## Density and mean nearest-neighbour distance calculated for crystals of two elements

Calculations with PBEsol in VASP give the density and mean nearest-neighbour distance of the 15 crystals of two elements listed in the table below. The mean atomic mass needs no calculation of this kind, since the formula determines it.

| crystal | structure | density (g/cm³) | mean atomic mass (u) | mean nearest-neighbour distance (Å) |
|---|---|---|---|---|
| NbP | Cmcm | 6.9 | 61.94 | 2.479 |
| Mg2Cu | antifluorite | 3.1 | 37.39 | 2.692 |
| TlPd3 | I4/mmm | 13.5 | 130.91 | 2.796 |
| PdPt3 | Fm-3m | 19.1 | 172.91 | 2.692 |
| Si7Sn9 | Cm | 4.7 | 79.06 | 2.564 |
| CdPb | WC type | 10.1 | 159.81 | 3.290 |
| AgBr | CsCl type | 7.3 | 93.89 | 3.024 |
| SiGe | P-6m2 | 3.9 | 50.36 | 2.386 |
| Ta7Co6 | R-3m | 14.9 | 124.63 | 2.527 |
| Zr2Pd | I4/mmm | 8.2 | 96.29 | 2.871 |
| Ru5Si3 | Pbam | 9.6 | 73.70 | 2.421 |
| Fe7Ni | Cmmm | 8.5 | 56.20 | 2.420 |
| ScCo5 | P6/mmm | 7.6 | 56.60 | 2.415 |
| PtIr | P-6m2 | 22.0 | 193.65 | 2.708 |
| HfAu | CsCl type | 16.5 | 187.73 | 2.903 |

- Of all the crystals in the table, CdPb has the largest mean nearest-neighbour distance, 3.290 Å, and SiGe the smallest, 2.386 Å.
- On the whole, the mean atomic mass is higher where the mean nearest-neighbour distance is larger. This is a tendency, not a strict law.
- Exceptions exist, and AgBr and PdPt3 provide one. Although AgBr has the larger mean nearest-neighbour distance of the two, 3.024 Å against 2.692 Å, its mean atomic mass of 93.89 u is lower than that of PdPt3, 172.91 u.
- The same kind of exception appears when Mg2Cu is set beside Ru5Si3. Here Mg2Cu has the larger mean nearest-neighbour distance (2.692 Å, compared with 2.421 Å), and yet its mean atomic mass is lower (37.39 u, compared with 73.70 u).
- For Zr2Pd the mean nearest-neighbour distance is 2.871 Å, for HfAu it is 2.903 Å, hardly different. The mean atomic mass of the two, 96.29 u and 187.73 u, differs clearly.